**Films with (100) faces that contain iodine: calculated mean nearest-neighbour distance, band gap and surface energy**

For 6 films with (100) faces that contain iodine I calculated the mean nearest-neighbour distance, band gap and surface energy with PBEsol in VASP. The results are in the table that follows.

| crystal | crystal structure | film | mean nearest-neighbour distance (Å) | band gap (eV) | surface energy (J/m²) |
|---|---|---|---|---|---|
| InAg2IN2(100) | I-4m2 | 6.4 Å | 2.291 | 0.000 | 0.6 |
| Au4IN(100) | I-4m2 | 14.4 Å | 2.188 | 0.000 | 0.6 |
| FeBiI(100) | Pmn2_1 | 9.3 Å | 2.541 | 0.000 | 0.5 |
| Cu2IN(100) | C2 | 4.7 Å | 1.925 | 0.356 | 0.5 |
| KIO3(100) | P2_1/m | 8.3 Å | 1.999 | 3.505 | 0.3 |
| MgScSe2I(100) | I-4m2 | 4.3 Å | 2.561 | 1.700 | 0.2 |

I see a tendency for the band gap to run against the surface energy: where the surface energy is higher, the band gap is mostly smaller. An example against the trend: KIO3(100) has a higher surface energy than MgScSe2I(100), 0.3 J/m² compared with 0.2 J/m², and still a larger band gap, 3.505 eV compared with 1.700 eV. Averaged over the 3 crystals that contain nitrogen, the band gap is 0.119 eV, against 1.735 eV for the rest.